Calculations were carried out with Elk at the PBEsol level for 8 crystals that contain lanthanum. The band gaps obtained are listed below. Prior to these calculations, the structures were relaxed with r2SCAN. The column for the mean atomic mass is given by the formula and does not depend on the calculations.

```json
[
  {"crystal": "La2AlInO6 (R-3)", "band gap (eV)": 4.07, "mean atomic mass (u)": 51.56},
  {"crystal": "La2O3 (P-3m1)", "band gap (eV)": 3.78, "mean atomic mass (u)": 65.16},
  {"crystal": "LaBi3 (Cu3Au type)", "band gap (eV)": 0.00, "mean atomic mass (u)": 191.46},
  {"crystal": "LaScAl2O6 (P4/mmm)", "band gap (eV)": 1.98, "mean atomic mass (u)": 33.38},
  {"crystal": "LaAlPbO4 (I4mm)", "band gap (eV)": 2.33, "mean atomic mass (u)": 62.44},
  {"crystal": "LaHg2 (P6/mmm)", "band gap (eV)": 0.00, "mean atomic mass (u)": 180.03},
  {"crystal": "La2InRh2 (P4/mbm)", "band gap (eV)": 0.00, "mean atomic mass (u)": 119.69},
  {"crystal": "LaZn (CsCl type)", "band gap (eV)": 0.00, "mean atomic mass (u)": 102.14}
]
```

A larger band gap is, in most cases, accompanied by a lower mean atomic mass. A departure from this tendency is seen for La2O3 and LaScAl2O6. Although the band gap of La2O3 (3.78 eV) is larger than that of LaScAl2O6 (1.98 eV), its mean atomic mass is higher, at 65.16 u against 33.38 u. The mean band gap is 3.04 eV for the 4 crystals that contain oxygen and 0.00 eV for those that do not.